# Crystals of space group P3m1 compared by density and mean nearest-neighbour distance

This table brings together 9 crystals of space group P3m1 and their density and mean nearest-neighbour distance. The numbers come from LDA calculations run in VASP 6.6.1. We did not calculate the mean atomic mass. It is simply worked out from the chemical formula.

```
crystal   density (g/cm³)  mean nearest-neighbour distance (Å)  mean atomic mass (u)
TiTa3Co8            12.48                                2.438                 88.52
Ga2BiN3              8.01                                2.027                 65.07
GaIn2Sb3             5.80                                2.710                110.77
Ga7InSb8             5.74                                2.638                 98.56
AlIn5As6             5.46                                2.568                 87.55
AlInAsP              4.36                                2.456                 61.92
AlIn3P4              4.36                                2.457                 61.92
Si5Ge6C              4.18                                2.285                 49.02
ZrSi7C8              3.68                                1.899                 23.99
```

Of all the crystals in the table, TiTa3Co8 has the highest density at 12.48 g/cm³, while ZrSi7C8 has the lowest density at 3.68 g/cm³. A higher mean atomic mass mostly goes with a higher density here, although the trend is not strict. GaIn2Sb3 goes against this: its mean atomic mass is higher than that of TiTa3Co8 (110.77 u against 88.52 u), yet its density is lower (5.80 g/cm³ against 12.48 g/cm³). The heavier atoms of GaIn2Sb3 would suggest a higher density, yet it is less dense than TiTa3Co8. The explanation lies in the volume per atom: 31.739 Å³ for GaIn2Sb3 and 11.777 Å³ for TiTa3Co8. As density is mean atomic mass over volume per atom, the larger volume decides the outcome. The mean atomic mass of TiTa3Co8, 88.52 u, is very close to that of AlIn5As6, 87.55 u. Their density is not: 12.48 g/cm³ for TiTa3Co8 and 5.46 g/cm³ for AlIn5As6.